The table lists the cohesive energy and bulk modulus of 8 crystals of two elements, which I calculated with PBEsol in the unnamed plane-wave code. Unlike the other columns, the mean atomic mass follows directly from the formula.

```
crystal           cohesive energy (eV/atom)  mean atomic mass (u)  bulk modulus (GPa)
SnSb (Fm-3m)                           3.36                 120.2                  59
SnSe (Cmcm)                            3.72                  98.8                  41
ScAu (CsCl type)                       4.97                 121.0                 117
AlPd (CsCl type)                       5.02                  66.7                 171
ZrAu2 (I4/mmm)                         5.39                 161.7                 166
SrF2 (fluorite)                        5.47                  41.9                  73
WP2 (Cmc2_1)                           6.15                  81.9                 202
Ta2O5 (C2/m)                           7.86                  63.1                 215
```

Crystals with a higher bulk modulus mostly have a higher cohesive energy as well. Compared with SrF2, AlPd has a higher bulk modulus (171 GPa against 73 GPa) and still a cohesive energy that is lower (5.02 eV/atom against 5.47 eV/atom). Ta2O5 has the highest bulk modulus in the table (215 GPa), and SnSe has the lowest bulk modulus (41 GPa).